# Change in volume per atom and distance to the site's neighbours of cobalt-doped crystals

This table gives 10 cobalt-doped crystals and their change in volume per atom and distance to the site's neighbours. All values come from PET-OMat-S calculations run in UPET 0.3.1.

| crystal | crystal structure | defect | change in volume (%) | mean distance to neighbours (Å) |
|---|---|---|---|---|
| BaCu2As2 | I4/mmm | Co-doped, cell of 25 atoms | 0.1 | 2.3329 |
| Fe3C | Pnma | Co-doped, cell of 32 atoms | -0.1 | 1.9740 |
| Al4NiRu3 | Im-3m | Co-doped, cell of 32 atoms | -0.1 | 2.5465 |
| AlIr | CsCl type | Co-doped, cell of 32 atoms | -0.8 | 2.5496 |
| SiSn | R-3m | Co-doped, cell of 28 atoms | -0.8 | 2.4197 |
| LiAlO2 | P4_12_12 | Co-doped, cell of 32 atoms | 0.9 | 1.8625 |
| ZrTiCu2 | Cm | Co-doped, cell of 24 atoms | -0.2 | 2.6513 |
| MgCO3 | R-3c | Co-doped, cell of 40 atoms | 0.0 | 2.1356 |
| Pt3IrSi4 | Pm | Co-doped, cell of 32 atoms | -1.1 | 2.5910 |
| FeGe2 | I4/mcm | Co-doped, cell of 24 atoms | -0.4 | 2.5436 |

The distance to the site's neighbours ranges from 1.8625 Å for Co-doped LiAlO2 to 2.6513 Å for Co-doped ZrTiCu2. The table shows a tendency. The larger the change in volume per atom, the smaller the distance to the site's neighbours, in most cases. Compare Co-doped ZrTiCu2 and Co-doped SiSn. The change in volume per atom is -0.2 % for Co-doped ZrTiCu2 and -0.8 % for Co-doped SiSn. The distance to the site's neighbours is 2.6513 Å for Co-doped ZrTiCu2 and 2.4197 Å for Co-doped SiSn. So Co-doped ZrTiCu2 has the larger change in volume per atom but the larger distance to the site's neighbours.